## Outward shift of the neighbours and maximum shift of a host atom across a set of antimony vacancies in crystals that contain antimony

The table lists 7 antimony vacancies in crystals that contain antimony together with their outward shift of the neighbours and maximum shift of a host atom, as calculated with PBEsol in VASP.

\begin{tabular}{lrrrr}
\hline
crystal & crystal structure & defect & mean outward shift of neighbours (Å) & max. shift of a host atom (Å) \\
\hline
Al3Sb2As & P3m1 & Sb vacancy (site 4 of 4), cell of 35 atoms & -0.542 & 0.946 \\
Al3Ga4Sb7 & R3m & Sb vacancy (site 5 of 7), cell of 41 atoms & -0.527 & 0.837 \\
Al5GaSb6 & Pm & Sb vacancy (site 3 of 6), cell of 23 atoms & -0.254 & 0.806 \\
AlGa4Sb5 & R3m & Sb vacancy (site 4 of 5), cell of 29 atoms & -0.512 & 0.778 \\
GaBSb2 & R3m & Sb vacancy (next to 1 B and 3 Ga), cell of 27 atoms & -0.431 & 0.706 \\
Sn2Sb2Te5 & Cm & Sb vacancy (site 2 of 2), cell of 35 atoms & 0.054 & 0.507 \\
VCoSb & half-Heusler & Sb vacancy, cell of 23 atoms & -0.110 & 0.167 \\
\hline
\end{tabular}

The Sb vacancy in Al3Sb2As comes out on top for maximum shift of a host atom with 0.946 Å, while the Sb vacancy in VCoSb sits at the bottom with 0.167 Å. Where the outward shift of the neighbours is larger, the maximum shift of a host atom is usually smaller. Compare the Sb vacancy in Al5GaSb6 with the Sb vacancy in AlGa4Sb5. The outward shift of the neighbours is larger for the Sb vacancy in Al5GaSb6 (-0.254 Å against -0.512 Å), but the maximum shift of a host atom of the Sb vacancy in Al5GaSb6 is larger (0.806 Å against 0.778 Å). For the 4 crystals that contain aluminium, the maximum shift of a host atom comes to 0.842 Å on average, against 0.460 Å for the remaining ones.